### Calculated mean nearest-neighbour distance and electron affinity for films with (11-20) faces

The values in the following table are the mean nearest-neighbour distance and electron affinity of 13 films with (11-20) faces. I obtained them from PBEsol calculations carried out in GPAW.

| crystal | crystal structure | film | mean nearest-neighbour distance (Å) | electron affinity (eV) |
|---|---|---|---|---|
| Ga2InSb3(11-20) | P3m1 | 6.6 Å | 2.6738 | 4.61 |
| MnHgTe2(11-20) | R3m | 4.5 Å | 2.6635 | 4.36 |
| CdHgTeS(11-20) | – | 8 Å, Te at the surface | 2.5699 | 4.00 |
| Cd2TeS(11-20) | – | 8 Å, Te at the surface | 2.5595 | 3.81 |
| InAuSe2(11-20) | R3m | 6.5 Å | 2.5228 | 4.60 |
| In2AsP(11-20) | R3m | 4.2 Å | 2.5161 | 3.65 |
| Cd2SeS(11-20) | P3m1 | 8.4 Å | 2.5019 | 4.28 |
| Ge2TeS(11-20) | R3m | 6.0 Å | 2.4858 | 4.25 |
| AlAs(11-20) | wurtzite | 6.0 Å | 2.4370 | 4.54 |
| GaInS3(11-20) | R3c | 12.7 Å | 2.3099 | 5.16 |
| KLuF4(11-20) | R-3m | 7.7 Å | 2.2100 | 1.32 |
| NbGaC2(11-20) | P-3m1 | 3.5 Å | 1.9965 | 4.56 |
| VGaC2(11-20) | R3m | 9.8 Å | 1.8831 | 3.94 |

I find the largest electron affinity for GaInS3(11-20) and the smallest for KLuF4(11-20), at 5.16 eV and 1.32 eV respectively. I find no clear connection between mean nearest-neighbour distance and electron affinity among these crystals.